## Results for films that contain oxygen: electron affinity and ionisation energy

Below are the calculated electron affinity and ionisation energy of 8 films that contain oxygen. The calculations used PBEsol as implemented in the unnamed code.

```
crystal       crystal structure                    film  electron affinity (eV)  ionisation energy (eV)
SrTiO3(100)              I4/mcm                  11.0 Å                   3.759                   6.309
SiGeN2O(100)               P2_1                   9.6 Å                   3.899                   6.793
LaSO(110)                  Cmce                   8.0 Å                   1.742                   3.647
ThSiO4(100)            I4_1/amd                  10.7 Å                   2.546                   6.918
Gd2O3(0001)                   –  12 Å, O at the surface                   2.852                   5.817
SnO2(110)                  Pbcn                   7.3 Å                   5.902                   7.344
BeO(110)               P4_2/mnm                  14.7 Å                   1.689                   7.182
TaNbO5(010)              P2_1/m                   7.7 Å                   4.042                   6.479
```

In this table, ionisation energy and electron affinity show no clear relation to each other. The largest electron affinity in the table belongs to SnO2(110) (5.902 eV), the smallest to BeO(110) (1.689 eV).